## Point defects in crystals that contain caesium, with calculated gap between filled and empty levels and maximum atomic spin moment

The following values of gap between filled and empty levels and maximum atomic spin moment were obtained by calculation for 10 point defects in crystals that contain caesium. All calculations used r2SCAN as implemented in VASP 6.6.1.

| crystal | crystal structure | defect | gap between filled and empty levels (eV) | max. spin moment of an atom (μB) |
|---|---|---|---|---|
| CsSbP2O8 | P-3 | P vacancy, cell of 35 atoms | 1.8 | 0.566 |
| Cs2PtBr6 | Fm-3m | Br vacancy, cell of 35 atoms | 0.9 | 0.484 |
| CsAuTe | Pmma | Sb-doped, −2.4% biaxial strain in the (001) plane, cell of 24 atoms | 0.2 | 0.288 |
| CsAg2Br3 | Cmcm | S-doped, cell of 24 atoms | 0.3 | 0.278 |
| CsKScAgCl6 | F-43m | Mg-doped, cell of 40 atoms | 0.0 | 0.263 |
| Cs2SnSe3 | C2/m | 8.33% Sr | 0.4 | 0.185 |
| CsPH2O4 | P2_1 | 25% Sn | 0.0 | 0.183 |
| Cs3AlF6 | Fm-3m | Cs vacancy (6-fold site), cell of 39 atoms | 0.0 | 0.101 |
| CsK3IBr3 | Pm-3m | Cs vacancy, cell of 31 atoms | 0.0 | 0.099 |
| CsCdCl3 | cubic perovskite | Cs vacancy, cell of 39 atoms | 0.0 | 0.034 |

The data show that a larger gap between filled and empty levels is usually found alongside a larger maximum atomic spin moment. An exception is found in Sb-doped CsAuTe and Cs2SnSe3 with 8.33% Sr: the maximum atomic spin moment of Sb-doped CsAuTe is larger (0.288 μB against 0.185 μB), but its gap between filled and empty levels of 0.2 eV is smaller than the 0.4 eV of Cs2SnSe3 with 8.33% Sr. The maximum atomic spin moment ranges from 0.034 μB for the Cs vacancy in CsCdCl3 to 0.566 μB for the P vacancy in CsSbP2O8.